## Table of elastic constant C44 and density for crystals that contain bismuth

We calculated the elastic constant C44 and density of 9 crystals that contain bismuth. The method was PET-OMat-S, and the program was UPET.

<table>
<tr><th>crystal</th><th>structure</th><th>C44 (GPa)</th><th>density (g/cm³)</th></tr>
<tr><td>Au2Bi</td><td>cubic Laves</td><td>29.5</td><td>15.2</td></tr>
<tr><td>SmInRh2Bi</td><td>I4mm</td><td>14.7</td><td>9.8</td></tr>
<tr><td>Bi2SeO2</td><td>I4/mmm</td><td>8.0</td><td>9.2</td></tr>
<tr><td>AlBiO3</td><td>R3c</td><td>57.4</td><td>8.3</td></tr>
<tr><td>Li2AgBi</td><td>Heusler</td><td>27.3</td><td>7.1</td></tr>
<tr><td>Bi2SbS3</td><td>P-3m1</td><td>24.4</td><td>7.1</td></tr>
<tr><td>NaFeBi2O6</td><td>R3</td><td>49.1</td><td>7.0</td></tr>
<tr><td>KBiO3</td><td>cubic perovskite</td><td>47.6</td><td>6.2</td></tr>
<tr><td>InGe2BiP4</td><td>I-4</td><td>9.3</td><td>5.0</td></tr>
</table>

Of all crystals here, AlBiO3 has the highest elastic constant C44. Its value is 57.4 GPa. The lowest elastic constant C44 belongs to Bi2SeO2, with 8.0 GPa. Knowing the density of a crystal here does not tell us much about its elastic constant C44. Li2AgBi and NaFeBi2O6 have nearly the same density: 7.1 g/cm³ and 7.0 g/cm³. Their elastic constant C44 differs clearly, 27.3 GPa against 49.1 GPa.